## Density and volume per atom of crystals of space group C2/m

Using PBE as implemented in VASP, we obtain the density and volume per atom of 9 crystals of space group C2/m, shown in the table. The calculations do not produce the mean atomic mass, which follows from the chemical formula.

| crystal | density (g/cm³) | volume per atom (Å³) | mean atomic mass (u) |
|---|---|---|---|
| Cs | 1.9 | 115.6 | 133 |
| MgS | 2.0 | 24.0 | 28 |
| Sr | 2.6 | 55.6 | 88 |
| MoS2 | 4.5 | 19.5 | 53 |
| Ga5As3N2 | 5.7 | 17.5 | 60 |
| CuSb2 | 7.3 | 23.3 | 102 |
| Cr | 7.3 | 11.8 | 52 |
| InAg2 | 9.1 | 20.2 | 110 |
| MgW | 10.1 | 17.1 | 104 |

The volume per atom ranges from 11.8 Å³ for Cr to 115.6 Å³ for Cs. The density and the volume per atom run in opposite directions, with a higher density generally going with a smaller volume per atom.

The tendency does not hold for CuSb2 and MoS2. With a density of 7.3 g/cm³, CuSb2 exceeds MoS2 (4.5 g/cm³) in this respect, but its volume per atom of 23.3 Å³ is larger than that of MoS2, which is 19.5 Å³. The heavier atoms of CuSb2 explain why it exceeds MoS2 in density even though its volume per atom is larger. Its mean atomic mass is 102 u, compared with 53 u for MoS2, and density is this mass divided by the volume per atom.